### Computed defect formation energy, outward shift of the neighbours and maximum shift of a host atom of selected point defects in crystals that contain indium

In the table, calculated values of the defect formation energy, outward shift of the neighbours and maximum shift of a host atom are given for 8 point defects in crystals that contain indium. The calculations were performed with VASP 6.6.1 at the PBEsol level.

| crystal | crystal structure | defect | defect formation energy (eV) | mean outward shift of neighbours (Å) | max. shift of a host atom (Å) |
|---|---|---|---|---|---|
| AlGaInN3 | P3m1 | Al-on-Ga antisite (site 1 of 2), cell of 36 atoms | -1.694 | -0.048 | 0.05 |
| In2Pt | antifluorite | Pt-on-In antisite, cell of 24 atoms | 2.190 | -0.013 | 0.07 |
| MgGaInO4 | R3m | Mg-on-Ga antisite, cell of 28 atoms | 0.400 | 0.065 | 0.11 |
| Sc2GaInO6 | P-3m1 | Ga-on-Sc antisite, cell of 30 atoms | 3.590 | -0.085 | 0.11 |
| In2AsP | I-42d | In-on-As antisite, cell of 32 atoms | 1.997 | 0.135 | 0.14 |
| AlGaIn2N4 | I-4 | In-on-Al antisite, +1.5% biaxial strain in the (001) plane, cell of 32 atoms | 3.255 | 0.207 | 0.21 |
| InBiH6 | P4/mmm | H vacancy (next to 2 In), cell of 31 atoms | -0.273 | 0.236 | 0.24 |
| YSc3InN5 | Imm2 | Sc vacancy (site 3 of 3), cell of 29 atoms | 8.918 | 0.214 | 0.24 |

The maximum shift of a host atom and the outward shift of the neighbours are found to rise together in most cases. The Ga-on-Sc antisite in Sc2GaInO6 goes against this: its maximum shift of a host atom is larger than that of the Pt-on-In antisite in In2Pt (0.11 Å against 0.07 Å), yet its outward shift of the neighbours is smaller (-0.085 Å against -0.013 Å). The defects are treated as neutral, and their energies refer to atoms exchanged with the pure elements.